Each row of the table corresponds to one of 9 crystals of space group I-42d and gives its extinction coefficient at 193 nm, Grüneisen parameter, linear thermal expansion coefficient at 300 K and elastic constant C11. The values were calculated with PBEsol using VASP 6.6.1.

```
crystal  extinction coefficient at 193 nm  Grüneisen parameter at 300 K  linear thermal expansion at 300 K (×10⁻⁶/K)  C11 (GPa)
CuInS2                               1.83                         0.838                                         6.73      96.15
GaCuSe2                              2.10                         0.901                                         7.80      96.44
MgSiAs2                              2.52                         0.338                                         2.89      99.45
CdSiAs2                              2.43                         0.598                                         4.73     100.42
MgGeP2                               2.55                         0.372                                         2.98     106.02
ZnSnP2                               2.55                         0.678                                         5.17     108.10
CdGeP2                               2.52                         0.664                                         5.03     109.44
CuBSe2                               2.11                         1.129                                         7.90     152.05
CuBS2                                1.24                         1.150                                         7.01     191.11
```

With extinction coefficients at 193 nm of 2.52 and 2.55, MgSiAs2 and ZnSnP2 are almost alike in this respect, yet their Grüneisen parameters differ clearly, at 0.338 and 0.678. A higher extinction coefficient at 193 nm mostly goes together with a smaller Grüneisen parameter in this set, with some exceptions. Set against MgSiAs2, ZnSnP2 breaks the pattern: with 2.55 its extinction coefficient at 193 nm is higher than the 2.52 of MgSiAs2, but with 0.678 its Grüneisen parameter is larger than the 0.338 of MgSiAs2. The mean extinction coefficient at 193 nm is 1.82 among the 4 crystals that contain copper and 2.51 among the rest.